# Shear modulus and lattice parameter a of crystals of space group Pmm2 that contain sulfur

This table summarises the shear modulus and lattice parameter a of 13 crystals of space group Pmm2 that contain sulfur. The values are not measured but were calculated with PBEsol in GPAW.

| crystal | shear modulus (GPa) | a (Å) |
|---|---|---|
| Cd4TeS3 | 16.7 | 4.2316 |
| Mg3CdTe2SeS | 13.9 | 4.3524 |
| ZnGeCS | 61.1 | 3.3419 |
| MgGeCS | 41.4 | 3.3469 |
| Hg4Te3S | 13.8 | 4.5023 |
| Cd4Te3S | 15.1 | 4.4664 |
| CdGeCS | 41.3 | 3.3602 |
| Zn4TeSe2S | 28.4 | 4.0187 |
| InCuSeS | 23.9 | 3.9923 |
| YAgSO | 37.0 | 4.0454 |
| Cd4TeSeS2 | 16.0 | 4.2797 |
| SnPbSeS | 24.6 | 4.1758 |
| Cd3HgSe2S2 | 16.1 | 4.2209 |

- The table shows a broad inverse tendency: where the shear modulus is higher, the lattice parameter a is usually smaller.
- YAgSO departs from this trend. Its shear modulus is higher than that of InCuSeS (37.0 GPa against 23.9 GPa), yet its lattice parameter a is larger (4.0454 Å against 3.9923 Å).
- At the extremes of the table are ZnGeCS, whose shear modulus of 61.1 GPa is the highest shear modulus listed, and Hg4Te3S, whose shear modulus of 13.8 GPa is the lowest shear modulus.